Unnamed-code calculations at the HSE06 level provide the minimum optical phonon frequency, maximum zone-centre phonon frequency without LO shift, density and lattice parameter c listed here for 10 crystals of the WC type.

```json
[
  {"crystal": "TiC", "min. optical phonon at Γ (cm⁻¹)": -180.9, "max. phonon at Γ, no LO shift (cm⁻¹)": 413, "density (g/cm³)": 4.69, "c (Å)": 2.6752},
  {"crystal": "TiSe", "min. optical phonon at Γ (cm⁻¹)": 266.1, "max. phonon at Γ, no LO shift (cm⁻¹)": 301, "density (g/cm³)": 6.32, "c (Å)": 3.3611},
  {"crystal": "ZrSe", "min. optical phonon at Γ (cm⁻¹)": 238.4, "max. phonon at Γ, no LO shift (cm⁻¹)": 245, "density (g/cm³)": 7.16, "c (Å)": 3.6058},
  {"crystal": "VSe", "min. optical phonon at Γ (cm⁻¹)": 318.3, "max. phonon at Γ, no LO shift (cm⁻¹)": 324, "density (g/cm³)": 7.27, "c (Å)": 3.2196},
  {"crystal": "MoP", "min. optical phonon at Γ (cm⁻¹)": 421.4, "max. phonon at Γ, no LO shift (cm⁻¹)": 423, "density (g/cm³)": 7.49, "c (Å)": 3.1730},
  {"crystal": "NbC", "min. optical phonon at Γ (cm⁻¹)": 484.8, "max. phonon at Γ, no LO shift (cm⁻¹)": 516, "density (g/cm³)": 7.64, "c (Å)": 2.8444},
  {"crystal": "NbN", "min. optical phonon at Γ (cm⁻¹)": 550.6, "max. phonon at Γ, no LO shift (cm⁻¹)": 562, "density (g/cm³)": 8.33, "c (Å)": 2.8593},
  {"crystal": "CuAg", "min. optical phonon at Γ (cm⁻¹)": 80.3, "max. phonon at Γ, no LO shift (cm⁻¹)": 184, "density (g/cm³)": 9.42, "c (Å)": 4.5010},
  {"crystal": "HfSe", "min. optical phonon at Γ (cm⁻¹)": 217.0, "max. phonon at Γ, no LO shift (cm⁻¹)": 221, "density (g/cm³)": 11.13, "c (Å)": 3.6090},
  {"crystal": "TaC", "min. optical phonon at Γ (cm⁻¹)": 504.6, "max. phonon at Γ, no LO shift (cm⁻¹)": 512, "density (g/cm³)": 14.04, "c (Å)": 2.8551}
]
```

Lattice parameter c ranges from 2.6752 Å for TiC to 4.5010 Å for CuAg. As a rule, a larger lattice parameter c goes with a lower maximum zone-centre phonon frequency without LO shift in this table, though not in every case.

Not every pair follows this. For NbN, the lattice parameter c is larger than for TiC (2.8593 Å against 2.6752 Å), but the maximum zone-centre phonon frequency without LO shift is higher (562 cm⁻¹ against 413 cm⁻¹). A mean lattice parameter c of 2.7916 Å is found for the 3 crystals that contain carbon, against 3.4755 Å for the others.

In the phonon table, negative frequencies stand for imaginary ones, which indicates that the structure is not stable in this form.